**Point defects in crystals that contain sulfur: maximum atomic spin moment and gap between filled and empty levels**

The table lists the maximum atomic spin moment and gap between filled and empty levels of 10 point defects in crystals that contain sulfur, all calculated with AM05 in SIESTA 5.4.2. The geometries were taken from an earlier relaxation with PBE, a method different from the one used here.

```
crystal	crystal structure	defect	max. spin moment of an atom (μB)	gap between filled and empty levels (eV)
Mg8SeS7	P3m1	Mg vacancy (site 4 of 8), cell of 47 atoms	0.4	0.000
GaS	–	12.5% As, sheet	0.4	0.097
MoS2	–	Mo-on-S antisite, sheet, cell of 36 atoms	1.8	0.206
Mg4Te3S	P3m1	H interstitial, cell of 33 atoms	0.4	0.339
MgCdS2	P3m1	Cu-doped, cell of 36 atoms	0.3	0.000
Li5CuSO2	P4/mmm	S-on-Cu antisite, cell of 36 atoms	0.5	0.000
LiScS2	P3m1	As-doped, cell of 36 atoms	0.6	0.424
MnZnS2	Cm	Zn interstitial, cell of 33 atoms	4.3	0.000
KSbP2S7	C2	P vacancy, cell of 32 atoms	0.3	0.201
S	P3_121	Sb-doped, cell of 27 atoms	0.7	0.639
```

The gap between filled and empty levels does not follow the maximum atomic spin moment in any clear way here.